Calculated mean nearest-neighbour distance, density and density of states near the Fermi level of crystals that contain calcium

Below are 13 crystals that contain calcium with their mean nearest-neighbour distance, density and density of states near the Fermi level. We computed them with PBEsol, using CP2K 2026.2.

<table>
<tr><th>crystal</th><th>mean nearest-neighbour distance (Å)</th><th>density (g/cm³)</th><th>DOS within 0.2 eV of the Fermi level (states/eV per atom)</th></tr>
<tr><td>CaScGeH (P-6m2)</td><td>2.3811</td><td>3.44</td><td>0.14</td></tr>
<tr><td>CaNb2PbO6 (P4/mmm)</td><td>2.1640</td><td>6.74</td><td>0.34</td></tr>
<tr><td>CaCuP (P6_3/mmc)</td><td>2.5437</td><td>4.13</td><td>0.17</td></tr>
<tr><td>BaCaSi4 (P-3m1)</td><td>2.6447</td><td>3.55</td><td>0.28</td></tr>
<tr><td>CaPd2As2 (I4/mmm)</td><td>2.6598</td><td>7.04</td><td>0.38</td></tr>
<tr><td>CaCo2As2 (I4/mmm)</td><td>2.4778</td><td>6.35</td><td>0.54</td></tr>
<tr><td>Ca2SnPBr3 (P4/mmm)</td><td>2.9310</td><td>3.80</td><td>0.11</td></tr>
<tr><td>CaSi2 (P6/mmm)</td><td>2.6219</td><td>2.65</td><td>0.52</td></tr>
<tr><td>Ca2AgPd2 (Immm)</td><td>2.7782</td><td>6.20</td><td>0.33</td></tr>
<tr><td>CaAuBi (half-Heusler)</td><td>2.9868</td><td>9.03</td><td>0.12</td></tr>
<tr><td>CaNb2PbO6 (Amm2)</td><td>2.1389</td><td>6.82</td><td>0.33</td></tr>
<tr><td>SrCaNb2O6 (P4/mmm)</td><td>2.1754</td><td>5.23</td><td>0.24</td></tr>
<tr><td>Ca6SiGeN2 (Fm-3m)</td><td>2.5883</td><td>2.81</td><td>0.80</td></tr>
</table>

CaAuBi has the highest density, at 9.03 g/cm³. CaSi2 has the lowest density, at 2.65 g/cm³. Sorted by density of states near the Fermi level, the crystals show no clear pattern in density. The mean density is 3.00 g/cm³ for the 3 crystals that contain silicon and 5.88 g/cm³ for the rest.